Crystals that contain silver: minimum optical phonon frequency, longitudinal speed of sound and elastic constant C33

Table of minimum optical phonon frequency, longitudinal speed of sound and elastic constant C33 for 10 crystals that contain silver. The calculations were done in UPET 0.3.1 with PET-OMat-S.

```
crystal     structure  min. optical phonon at Γ (cm⁻¹)  longitudinal speed of sound (km/s)  C33 (GPa)
SrGaAg2          R-3m                            24.38                                 3.2       56.2
Al5CoAg2        P-3m1                            41.01                                 4.8      142.6
CdAg2Au          P3m1                            41.64                                 3.1      137.6
NiAg3           P-6m2                            50.04                                 3.9      172.1
CoCuAg2         P-6m2                            54.78                                 4.2      183.8
Co2CuAg         P-6m2                            60.51                                 4.8      233.0
Ag5Sn             R32                            61.45                                 3.3      120.2
Ni4CuAgSn2       R-3m                            69.78                                 4.2      230.7
NiAgRu2        I4/mmm                           102.16                                 5.1      248.9
AgRu3          I4/mmm                           108.20                                 5.6      340.9
```

There is a general tendency for a higher elastic constant C33 to come with a higher minimum optical phonon frequency. Not every pair follows it. For NiAg3 the elastic constant C33 is 172.1 GPa and for Ag5Sn it is 120.2 GPa, but the minimum optical phonon frequency of NiAg3 (50.04 cm⁻¹) is lower than that of Ag5Sn (61.45 cm⁻¹). The minimum optical phonon frequency runs from 24.38 cm⁻¹ for SrGaAg2 up to 108.20 cm⁻¹ for AgRu3.